For 9 crystals of two elements, the elastic constant C44, Young's modulus and formation energy were calculated with PBE in Quantum ESPRESSO. The values are given below.

| crystal | structure | C44 (GPa) | Young's modulus (GPa) | formation energy (eV/atom) |
|---|---|---|---|---|
| SiGe | P-6m2 | 43 | 132.28 | 0.03 |
| NiPd3 | Cu3Au type | 82 | 156.85 | 0.03 |
| InNi | CsCl type | 60 | 105.09 | -0.08 |
| Ta3Sb | Pm-3n | 63 | 218.74 | -0.08 |
| Ag2O | Pn-3m | 1 | 4.46 | -0.09 |
| ZrC | zinc blende | 53 | 102.11 | -0.31 |
| LiPd | CsCl type | 43 | 79.60 | -0.42 |
| LaSb | rock salt | 18 | 73.72 | -1.28 |
| CaF2 | fluorite | 29 | 98.56 | -3.93 |

Where the formation energy is higher, the Young's modulus is mostly higher too. Against the tendency, the Young's modulus of Ag2O is lower than that of CaF2 (4.46 GPa against 98.56 GPa), although Ag2O has the higher formation energy (-0.09 eV/atom against -3.93 eV/atom).